For 9 films that contain arsenic, the mean nearest-neighbour distance, work function and band gap were calculated with PBEsol using the unnamed plane-wave code, and the results are gathered in the following table.

```
crystal             crystal structure                    film  mean nearest-neighbour distance (Å)  work function (eV)  band gap (eV)
NiAs(010)                      Cmc2_1                  10.8 Å                               2.3143               4.917            0.0
HfMoAs4(010)                       Cm                  10.1 Å                               2.5513               4.495            0.0
MoAs2(110)                       C2/m                   6.1 Å                               2.5306               4.780            0.0
Nb10Bi6As9P5(010)                   –  8 Å, Bi at the surface                               2.5583               4.244            0.0
LaYMn2As2(100)                      –   8 Å, Y at the surface                               2.5023               3.293            0.0
Nb2As3P(010)                       Cm                   8.3 Å                               2.5219               4.501            0.0
PdAsSe(110)                     P2_13                  12.9 Å                               2.4376               5.065            0.0
Ca3Ag3SbAs2(10-10)              P-62m                  18.7 Å                               2.7918               2.314            0.0
AlAs(001)                   rock salt                   5.2 Å                               2.5201               5.055            0.0
```

Broadly speaking, the work function falls as the mean nearest-neighbour distance rises in this set, so that crystals with a larger mean nearest-neighbour distance mostly show a smaller work function. The comparison between MoAs2(110) and LaYMn2As2(100) does not fit this picture. The mean nearest-neighbour distance of MoAs2(110) is 2.5306 Å, larger than the 2.5023 Å of LaYMn2As2(100), but the work function of MoAs2(110) is larger, at 4.780 eV compared with 3.293 eV.

Although the mean nearest-neighbour distance of LaYMn2As2(100) (2.5023 Å) is almost identical to that of AlAs(001) (2.5201 Å), the two differ markedly in work function, with 3.293 eV against 5.055 eV. The largest mean nearest-neighbour distance in the table is found for Ca3Ag3SbAs2(10-10), namely 2.7918 Å, and the smallest for NiAs(010), namely 2.3143 Å.